For 8 crystals that contain nitrogen, the table gives the band gaps. These are calculated values, obtained with HSE06 in the unnamed code. The crystal structures used here had been relaxed beforehand with PBEsol. The mean atomic mass is not a result of the calculations. It follows directly from the formula of each crystal.

```
crystal,mean atomic mass (u),band gap (eV)
AlN (zinc blende),20.49,4.55
HfNbN2 (P6_3/mmc),74.85,0.00
MnN (I4/mmm),34.47,0.00
AlBN2 (R3m),16.45,4.39
Ag2SeC2SN2 (Pm),47.35,3.11
ScIn4SbAs5N (P3m1),84.55,0.00
Gd2BiN (P4/nmm),134.37,0.00
Sc6GaN7 (C2/m),31.25,1.27
```

The band gap and the mean atomic mass tend to move in opposite directions: crystals with a larger band gap usually have a lower mean atomic mass. AlN and AlBN2 go against the tendency. Although the band gap of AlN is larger (4.55 eV versus 4.39 eV), its mean atomic mass is higher than that of AlBN2 (20.49 u versus 16.45 u).